**Density of states near the Fermi level and work function of single layers**

This data set contains 12 single layers. For each, VASP with RPBE provides the calculated density of states near the Fermi level and work function. We take the crystal structures from relaxations carried out with PBEsol.

| crystal | DOS within 0.2 eV of the Fermi level (states/eV per atom) | work function (eV) |
|---|---|---|
| TaWTe4 | 0.6 | 4.767 |
| ZrSnSe4 | 0.2 | 5.722 |
| Cr3S4 | 0.6 | 5.167 |
| NbW3S8 | 0.3 | 5.611 |
| Cr3Se4 | 0.5 | 4.992 |
| Pt2WO6 | 0.8 | 6.887 |
| NbW3O8 | 0.1 | 6.774 |
| GaSbTe3 | 0.4 | 4.779 |
| Pt2WS6 | 0.6 | 4.830 |
| CoRuCl6 | 0.8 | 5.890 |
| TaWSe4 | 0.6 | 5.180 |
| Cr3Te4 | 0.5 | 4.801 |

- At 6.887 eV, the work function of Pt2WO6 is the largest in the table. TaWTe4 sits at the other end with 4.767 eV.
- Knowing the density of states near the Fermi level of a crystal here tells little about its work function.
- For the 3 crystals that contain tellurium, the work function averages 4.782 eV, compared with 5.673 eV for the rest.